Shear modulus, elastic constant C12 and band gap of crystals that contain fluorine, as calculated

Let's start with the table. It holds the shear modulus, elastic constant C12 and band gap of 6 crystals that contain fluorine, all computed with PBEsol in CP2K 2026.2.

```
crystal,shear modulus (GPa),C12 (GPa),band gap (eV)
BaHgF4 (R-3m),7.52,76,2.09
HgF2 (fluorite),16.26,75,0.68
LaTeF (P4/nmm),33.69,62,0.39
BaF2 (fluorite),22.30,44,6.69
LiGaF4 (P-43m),11.92,41,5.36
LiAlF4 (P-43m),13.82,37,6.90
```

Of all the crystals here, BaHgF4 has the highest elastic constant C12, at 76 GPa, and LiAlF4 has the lowest, at 37 GPa. As a rough pattern, crystals with a larger band gap tend to have a lower elastic constant C12, though not every pair follows it. Not every pair fits. For BaHgF4 the band gap is 2.09 eV and for LaTeF it is 0.39 eV, so BaHgF4 is ahead there. Its elastic constant C12, however, is higher: 76 GPa for BaHgF4, 62 GPa for LaTeF.

Keep in mind that PBEsol usually gives band gaps smaller than measured.